**Crystals of space group P6_3mc and their calculated net spin moments per atom**

For 14 crystals of space group P6_3mc, the table gives the net spin moments per atom as obtained from r2SCAN calculations carried out with VASP. These calculations start from structures relaxed with PBE+U, not with the method used for the properties themselves. Unlike the other columns, the mean atomic mass needs no calculation. It is fixed by the formula alone.

```
crystal,mean atomic mass (u),net moment per atom (μB)
Na2Mn3RuO8,31.4,1.072
MgCr3CdO8,32.4,0.462
Cs3Rb3CoO4,70.7,0.000
FeHg3OF6,71.6,0.000
BaMn5O7,40.3,1.769
Cr3Co2O8,30.9,0.308
Rb6FeO4,57.5,0.000
Li2Ni3WO8,35.8,0.286
K6FeO4,32.2,0.432
MgMn3ZnO8,29.4,0.692
K3Na3NiO4,28.1,0.182
Sr3VBO7,36.4,0.000
NaVBe4O7,17.1,0.000
Na6FeO4,23.4,0.000
```

- For these crystals, the net spin moment per atom and the mean atomic mass appear to be unrelated.
- If we separate the 3 crystals that contain manganese from the others, their mean net spin moment per atom is 1.178 μB against 0.152 μB.
- Down one group of the periodic table, the net spin moment per atom changes direction along the way: Na6FeO4 0.000 μB, K6FeO4 0.432 μB, Rb6FeO4 0.000 μB.